# Calculated volume per atom and density of crystals of space group P-6m2 that contain nitrogen

Listed here are 17 crystals of space group P-6m2 that contain nitrogen with their volume per atom and density. The values were calculated with SevenNet-0, using SevenNet. The mean atomic mass is not a calculated result but follows directly from the formula.

| crystal | volume per atom (Å³) | mean atomic mass (u) | density (g/cm³) |
|---|---|---|---|
| TiW2N3 | 10.277 | 76.26 | 12.322 |
| Ta2CN | 11.346 | 96.98 | 14.193 |
| CdSiN2 | 13.071 | 42.13 | 5.352 |
| Ni2BrN | 12.570 | 52.82 | 6.979 |
| ZrTi3N4 | 10.301 | 36.36 | 5.861 |
| Hf3MoN4 | 11.253 | 85.93 | 12.681 |
| HfRuN2 | 11.061 | 76.89 | 11.544 |
| W5Mo2N7 | 10.391 | 86.37 | 13.802 |
| ZrVN2 | 10.469 | 42.55 | 6.749 |
| W2Mo5N7 | 10.300 | 67.53 | 10.888 |
| TaNb3N4 | 10.887 | 64.46 | 9.832 |
| ZrMo3N4 | 10.746 | 54.39 | 8.405 |
| VCr2N3 | 8.469 | 32.83 | 6.436 |
| ZrHf5N6 | 11.794 | 88.98 | 12.528 |
| WN2 | 9.715 | 70.62 | 12.071 |
| TaVN2 | 10.268 | 64.98 | 10.508 |
| Ti2Ta3N5 | 10.612 | 70.86 | 11.088 |

The density ranges from 5.352 g/cm³ for CdSiN2 to 14.193 g/cm³ for Ta2CN. Crystals with a higher mean atomic mass tend to have a higher density as well, although the relation is not strict. Compared with VCr2N3, CdSiN2 has the higher mean atomic mass (42.13 u against 32.83 u) and yet the lower density (5.352 g/cm³ against 6.436 g/cm³). Density equals mean atomic mass divided by volume per atom. For CdSiN2 the volume per atom is 13.071 Å³, against 8.469 Å³ for VCr2N3, and this is enough to make CdSiN2 the less dense crystal even though its atoms are heavier. Crystals that contain tungsten, 4 in number, show a mean density of 12.271 g/cm³, compared with 9.397 g/cm³ for the rest.